# Crystals that contain oxygen: minimum direct gaps

For 14 crystals that contain oxygen, the minimum direct gaps were calculated at the PBEsol level in Quantum ESPRESSO 7.5. The results are tabulated below. Structural relaxation had been done separately, with PBE. Unlike the other columns, the mean atomic mass came directly from the composition.

| crystal | mean atomic mass (u) | minimum direct gap (eV) |
|---|---|---|
| KLaZr2O6 (I-42m) | 45.6 | 3.60 |
| TiSiO4 (F-43m) | 23.3 | 4.26 |
| Ge2N2O (Cmc2_1) | 37.9 | 2.68 |
| Na2TaNbO6 (P4/m) | 41.6 | 2.19 |
| MgZnSn2O6 (R3) | 42.3 | 1.95 |
| Ba2YNbO6 (Fm-3m) | 55.2 | 2.95 |
| HfSn3O8 (Pmmm) | 55.2 | 1.27 |
| SiGeO4 (P2_12_12) | 27.5 | 2.95 |
| Ba2LaNbO6 (Fm-3m) | 60.2 | 3.05 |
| HfGeO4 (Cmmm) | 52.5 | 1.47 |
| TiSiO4 (Pmma) | 23.3 | 3.33 |
| Sc3InO6 (Cm) | 34.6 | 3.49 |
| AlInO3 (R32) | 38.0 | 2.52 |
| BaSrHf2O6 (I-42m) | 67.8 | 3.88 |

The minimum direct gap ranged from 1.27 eV for HfSn3O8 to 4.26 eV for TiSiO4 (F-43m). The data showed no consistent trend between the mean atomic mass and the minimum direct gap. The mean minimum direct gap was 3.51 eV among the 3 crystals that contain silicon and 2.64 eV among the rest.